## Calculated Poisson's ratio, elastic constant C13, minimum optical phonon frequency and estimated Vickers hardness of crystals that contain aluminium

This table contains Poisson's ratio, elastic constant C13, minimum optical phonon frequency and estimated Vickers hardness of 13 crystals that contain aluminium. The values come from PET-MAD-S 1.6 calculations run in UPET.

```
crystal              Poisson's ratio  C13 (GPa)  min. optical phonon at Γ (cm⁻¹)  estimated Vickers hardness (GPa)
Al2In3Sb4P (R3m)              0.2963         30                            27.54                               3.5
AlGa4As2P3 (R3m)              0.2420         33                            48.06                               6.8
Al7As5P2 (R3m)                0.2540         34                            42.38                               6.3
Al3In2As3P2 (R3m)             0.2726         35                            42.56                               5.4
Al3As2P (P3m1)                0.2539         35                            69.33                               6.3
Al2AsP (R3m)                  0.2518         35                            90.70                               6.5
AlInP2 (R3m)                  0.2826         39                            78.23                               5.5
Al3SbAs2 (I-4m2)              0.2600         46                            74.91                               5.3
AlGa2As2P (I-4m2)             0.2455         50                            85.53                               6.4
Al2Ga2B3As7 (I-4m2)           0.2105         54                            60.41                               9.4
AlB6P7 (R3m)                  0.1888         62                            87.25                              17.8
Al5GaN6 (P31m)                0.2357         95                           211.66                              18.7
Al6PN5 (P3m1)                 0.2654         97                            94.45                              13.7
```

The Poisson's ratio ranges from 0.1888 for AlB6P7 to 0.2963 for Al2In3Sb4P. A higher estimated Vickers hardness mostly goes with a lower Poisson's ratio in this table. The tendency does not hold for Al6PN5 compared with AlGa2As2P. With estimated Vickers hardness values of 13.7 GPa and 6.4 GPa, their Poisson's ratios are 0.2654 and 0.2455, so the Poisson's ratio of Al6PN5 is higher. A second exception is AlInP2 against Al3SbAs2: the estimated Vickers hardness of AlInP2 is higher (5.5 GPa against 5.3 GPa), yet its Poisson's ratio is higher (0.2826 against 0.2600). The 3 crystals that contain indium have a mean Poisson's ratio of 0.2838. For the others the mean is 0.2408.